**Films with (0001) faces: work function and density of states near the Fermi level**

Here you find 9 films with (0001) faces with their work function and density of states near the Fermi level, all calculated with PBEsol using VASP 6.6.1.

<table>
<tr><th>crystal</th><th>crystal structure</th><th>film</th><th>work function (eV)</th><th>DOS within 0.2 eV of the Fermi level (states/eV per atom)</th></tr>
<tr><td>Pd(0001)</td><td>hcp</td><td>9.1 Å</td><td>5.4</td><td>2.244</td></tr>
<tr><td>Ti3Sn(0001)</td><td>P6_3/mmc</td><td>7.0 Å</td><td>4.3</td><td>2.002</td></tr>
<tr><td>Ti(0001)</td><td>P6/mmm</td><td>6.5 Å</td><td>3.4</td><td>1.293</td></tr>
<tr><td>CoNiPt(0001)</td><td>–</td><td>12 Å, Pt at the surface</td><td>5.3</td><td>1.146</td></tr>
<tr><td>Ru(0001)</td><td>–</td><td>13 Å, Ru at the surface</td><td>5.1</td><td>0.974</td></tr>
<tr><td>Na3Zr3Al2(0001)</td><td>–</td><td>10 Å, Na at the surface</td><td>3.2</td><td>0.926</td></tr>
<tr><td>VWSi4(0001)</td><td>–</td><td>8 Å, W at the surface</td><td>4.4</td><td>0.565</td></tr>
<tr><td>AgAuPd(0001)</td><td>–</td><td>14 Å, Pd at the surface</td><td>5.3</td><td>0.458</td></tr>
<tr><td>HfCu2P2(0001)</td><td>P-3m1</td><td>12.2 Å</td><td>4.6</td><td>0.171</td></tr>
</table>

No crystal in the table has a work function above that of Pd(0001) (5.4 eV) or below that of Na3Zr3Al2(0001) (3.2 eV). The density of states near the Fermi level and work function columns show no clear relation to each other.